# The band gaps of crystals that contain gallium

Calculated band gaps are given for 8 crystals that contain gallium. The calculations were done with PBE in GPAW 26.7.0. Before these calculations, the structures had been relaxed with PBEsol. Unlike the other columns, the mean atomic mass is taken from the formula. No calculation is needed for it.

| crystal | structure | mean atomic mass (u) | band gap (eV) |
|---|---|---|---|
| AlGa3P4 | Pmm2 | 45 | 1.6 |
| GaInN2 | R3m | 53 | 0.3 |
| Ga2AsP | Pmn2_1 | 61 | 1.2 |
| GaAlAs2 | R3m | 62 | 0.9 |
| Zr2Ga | I4/mcm | 84 | 0.0 |
| AlGa3Sb4 | Pmm2 | 90 | 0.4 |
| Ga4BiSbAs2 | Pmm2 | 95 | 0.0 |
| Al2GaIn3Sb6 | Cm | 100 | 0.2 |

Crystals with a larger band gap mostly have a lower mean atomic mass. This is a tendency, not a strict rule. GaAlAs2 is an exception. Its band gap is larger than that of GaInN2 (0.9 eV against 0.3 eV). Yet its mean atomic mass, 62 u, is higher than that of GaInN2, 53 u. If only the 3 crystals that contain antimony are taken, the mean band gap is 0.2 eV. For the others, the mean is 0.8 eV.